The density of states near the Fermi level and change in volume per atom listed here for 6 point defects in crystals that contain magnesium are calculated values (PBE, the unnamed code).

<table>
<tr><th>crystal</th><th>crystal structure</th><th>defect</th><th>DOS within 0.4 eV of the Fermi level (states/eV per atom)</th><th>change in volume (%)</th></tr>
<tr><td>Li2Mg</td><td>Cmcm</td><td>Cd-doped, cell of 36 atoms</td><td>0.5</td><td>-0.9</td></tr>
<tr><td>Mg6InAg</td><td>P4/mmm</td><td>Li-doped, cell of 32 atoms</td><td>0.4</td><td>-0.6</td></tr>
<tr><td>MgIn3</td><td>I4/mmm</td><td>Cd-doped, cell of 36 atoms</td><td>0.5</td><td>-0.3</td></tr>
<tr><td>Li2MgCdAg4</td><td>R-3m</td><td>In-doped, cell of 32 atoms</td><td>0.3</td><td>0.2</td></tr>
<tr><td>Mg2AgPd</td><td>Cmmm</td><td>Hg-doped, +1.2% biaxial strain in the (110) plane, cell of 32 atoms</td><td>0.3</td><td>0.3</td></tr>
<tr><td>PrMg2</td><td>cubic Laves</td><td>12.5% Ca</td><td>2.2</td><td>0.4</td></tr>
</table>

No pattern connecting density of states near the Fermi level and change in volume per atom emerges from this table. The largest change in volume per atom belongs to PrMg2 with 12.5% Ca, at 0.4 %, and the smallest change in volume per atom to Cd-doped Li2Mg, at -0.9 %.